Table of distance to the site's neighbours, change in volume per atom and substitution energy for point defects in crystals that contain indium

This data set lists the distance to the site's neighbours, change in volume per atom and substitution energy of 8 point defects in crystals that contain indium, all calculated with PBE+D3(BJ) in the unnamed code.

| crystal | crystal structure | defect | mean distance to neighbours (Å) | change in volume (%) | substitution energy (eV) |
|---|---|---|---|---|---|
| Ga3InSe3S | P3m1 | Cd-doped, cell of 32 atoms | 2.611 | -1.417 | 0.88 |
| Ga2In2Se3S | P3m1 | Br-doped, cell of 32 atoms | 2.757 | 2.060 | 0.70 |
| GaInTeSe | Cm | Bi-doped, cell of 32 atoms | 2.832 | -0.404 | 1.25 |
| GaIn3Te2Se2 | P3m1 | Cd-doped, cell of 32 atoms | 2.793 | -0.991 | 0.59 |
| GaIn3Se3S | P3m1 | N-doped, −3% biaxial strain in the (0001) plane, cell of 32 atoms | 2.127 | -2.357 | 2.80 |
| InSe | P6_3/mmc | Sb-doped, cell of 32 atoms | 2.766 | 1.025 | 1.92 |
| InSb3Te6 | R3m | I-doped, cell of 40 atoms | 3.173 | 1.103 | -0.22 |
| GaIn3TeSe3 | P3m1 | S-doped, cell of 32 atoms | 2.533 | -1.541 | -0.89 |

As a rule, though not without exceptions, the crystals whose change in volume per atom is larger are also those whose distance to the site's neighbours is larger. Set against Bi-doped GaInTeSe, Br-doped Ga2In2Se3S breaks the pattern: with 2.060 % its change in volume per atom is larger than the -0.404 % of Bi-doped GaInTeSe, but with 2.757 Å its distance to the site's neighbours is smaller than the 2.832 Å of Bi-doped GaInTeSe. The distance to the site's neighbours ranges from 2.127 Å for N-doped GaIn3Se3S up to 3.173 Å for I-doped InSb3Te6. The energies listed for the defects assume that the defects are neutral and that atoms are exchanged with the pure elements.